We calculated the lattice parameter a and density of states near the Fermi level for 6 crystals with the Heusler structure using PBE+rVV10L in VASP, and the results are gathered in the table.

```
crystal,a (Å),DOS within 0.2 eV of the Fermi level (states/eV per atom)
SrCaHg2,7.76,0.62
NaSrHg2,7.72,0.87
SrTlHg2,7.66,0.54
SrCdHg2,7.51,0.51
LiPd2As,6.12,0.52
LiPd2Ge,6.05,0.46
```

As a rough rule in this set, the larger the lattice parameter a, the higher the density of states near the Fermi level, with some pairs breaking the pattern. There are exceptions, SrCaHg2 among them. Its lattice parameter a (7.76 Å) is larger than that of NaSrHg2 (7.72 Å), while its density of states near the Fermi level (0.62 states/eV per atom) is lower than that of NaSrHg2 (0.87 states/eV per atom). SrCaHg2 and NaSrHg2 have nearly the same lattice parameter a (7.76 Å and 7.72 Å), but their densities of states near the Fermi level differ clearly: 0.62 states/eV per atom against 0.87 states/eV per atom.